Here you find 14 films with (001) faces, each with its work function, mean nearest-neighbour distance and density of states near the Fermi level. These numbers come from PBE calculations run in CP2K.

```
crystal,crystal structure,film,work function (eV),mean nearest-neighbour distance (Å),DOS within 0.2 eV of the Fermi level (states/eV per atom)
CuF2(001),P2_1/c,4.7 Å,7.6,1.886,0.94
Pt(001),fcc,4.0 Å,5.8,2.748,1.93
SnP(001),rock salt,22.4 Å,4.4,2.758,0.41
InCu2Au2Sn(001),–,"13 Å, In at the surface",4.3,2.750,0.46
NbGe2(001),I4/mmm,17.0 Å,4.3,2.722,0.33
SrRuO3(001),Pnma,5.5 Å,4.3,2.051,0.96
HfC(001),rock salt,16.1 Å,4.3,2.268,0.13
TiSiGe(001),C2/c,10.9 Å,4.1,2.572,0.68
Ti2Al3Si(001),–,"12 Å, Si at the surface",3.9,2.724,0.51
Ta(001),bcc,13.3 Å,3.8,2.807,0.97
AlNi4Ge3(001),–,"12 Å, Al at the surface",3.8,2.352,0.39
NbC(001),–,"9 Å, Nb at the surface",3.7,2.144,0.41
Ti2N(001),I4_1/amd,6.6 Å,3.4,2.055,0.73
ScSe(001),–,"8 Å, Sc at the surface",3.1,2.626,0.53
```

For these crystals, the work function and the density of states near the Fermi level appear to be unrelated. Of all crystals here, HfC(001) comes out with the lowest density of states near the Fermi level, 0.13 states/eV per atom. At the other end is Pt(001), with 1.93 states/eV per atom.